Crystals that contain tellurium: volumes per atom

The numbers below are calculated, not measured: volumes per atom for 10 crystals that contain tellurium, obtained with PBEsol+SOC in the unnamed code. The mean atomic mass isn't a calculated result. It follows directly from the chemical formula.

\begin{tabular}{lrrr}
\hline
crystal & structure & volume per atom (Å³) & mean atomic mass (u) \\
\hline
GeTe & rock salt & 25.8 & 100 \\
ZnTe & rock salt & 22.7 & 96 \\
CuSbTe2 & R-3m & 24.6 & 110 \\
MgNi2Te3 & P6\_322 & 20.1 & 87 \\
GaAuTe2 & I-42d & 29.4 & 130 \\
HgTe & rock salt & 26.9 & 164 \\
AlAuTe2 & I-42d & 29.4 & 120 \\
PbBi2Te4 & I-4m2 & 35.4 & 162 \\
InAuTe2 & I-42d & 32.5 & 142 \\
SnTe & rock salt & 31.1 & 123 \\
\hline
\end{tabular}

Looking down the columns, crystals with a larger volume per atom usually also show a higher mean atomic mass. For SnTe and HgTe, the volume per atom is 31.1 Å³ and 26.9 Å³, and the mean atomic mass is 123 u and 164 u. Here the crystal with the larger volume per atom has the lower mean atomic mass, against the tendency. Of all the entries, MgNi2Te3 has the smallest volume per atom (20.1 Å³), while PbBi2Te4 has the largest (35.4 Å³).